### Calculated band gap, net spin moment per atom and mean nearest-neighbour distance of sheets that contain manganese

This section records the band gap, net spin moment per atom and mean nearest-neighbour distance calculated for 12 sheets that contain manganese. All values came from PBE calculations carried out in VASP 6.6.1.

```
crystal     band gap (eV)  net moment per atom (μB)  mean nearest-neighbour distance (Å)
MnPO3                 1.4                     1.000                                 1.70
VMn2PS6               0.0                     0.998                                 2.21
Mn2BiPS6              0.0                     0.800                                 2.29
MnAlGaS4              0.0                     0.639                                 2.32
MnAlGaSe4             0.0                     0.640                                 2.46
MgMnZn2Cl8            2.2                     0.417                                 2.50
MnZnCl4               1.9                     0.833                                 2.51
MgMnCl4               2.0                     0.833                                 2.53
MnTe                  0.0                     0.740                                 2.56
MnBi2S4               0.9                     0.714                                 2.69
MnBr2                 1.6                     1.667                                 2.70
ScMnBiTe4             0.3                     0.714                                 2.93
```

Knowing the band gap of a crystal in this table gave little indication of its net spin moment per atom. The largest net spin moment per atom in the table was that of MnBr2 (1.667 μB), and the smallest was that of MgMnZn2Cl8 (0.417 μB).